# Calculated change in volume per atom, density of states near the Fermi level and distance to the site's neighbours of point defects in crystals that contain nitrogen

Calculations with r2SCAN in VASP 6.6.1 have now been completed for 11 point defects in crystals that contain nitrogen, and the table presents the resulting change in volume per atom, density of states near the Fermi level and distance to the site's neighbours.

| crystal | crystal structure | defect | change in volume (%) | DOS within 0.4 eV of the Fermi level (states/eV per atom) | mean distance to neighbours (Å) |
|---|---|---|---|---|---|
| ZrHf4NbN6 | P3m1 | 25% Pb | 13.57 | 0.28 | 3.103 |
| ZrN | NiAs type | 25% P | 12.24 | 0.22 | 2.627 |
| Ga6AsP2N3 | P3m1 | 5.56% Mg | 0.15 | 0.09 | 2.383 |
| HfTi3N2 | Amm2 | 8.33% Sn | 2.32 | 0.48 | 2.383 |
| Ta3Nb2N5 | Amm2 | 10% S | 4.41 | 0.13 | 2.347 |
| ZrHf2TiN4 | P2/m | 25% O | 1.00 | 0.34 | 2.344 |
| Ti4C3N | Pm-3m | S-doped, cell of 32 atoms | 3.42 | 0.25 | 2.327 |
| HfTiCN | R3m | 25% O | 0.35 | 0.30 | 2.284 |
| TaNbN | P31m | B-doped, cell of 27 atoms | 1.14 | 0.34 | 2.198 |
| TiNbCN | R3m | Mo-doped, cell of 28 atoms | 0.43 | 0.34 | 2.196 |
| HfMoN2 | P-6m2 | 25% V | -1.70 | 0.42 | 2.160 |

Of the crystals in the table, ZrHf4NbN6 with 25% Pb has the largest distance to the site's neighbours, at 3.103 Å, and HfMoN2 with 25% V the smallest, at 2.160 Å. A larger change in volume per atom is, for the most part, accompanied by a larger distance to the site's neighbours.

This does not hold for B-doped TaNbN and Ga6AsP2N3 with 5.56% Mg. The change in volume per atom is 1.14 % for B-doped TaNbN and 0.15 % for Ga6AsP2N3 with 5.56% Mg, while the distance to the site's neighbours is 2.198 Å and 2.383 Å, so the distance to the site's neighbours of B-doped TaNbN is smaller. The 3 crystals that contain zirconium have a mean distance to the site's neighbours of 2.691 Å, compared with 2.285 Å for the others.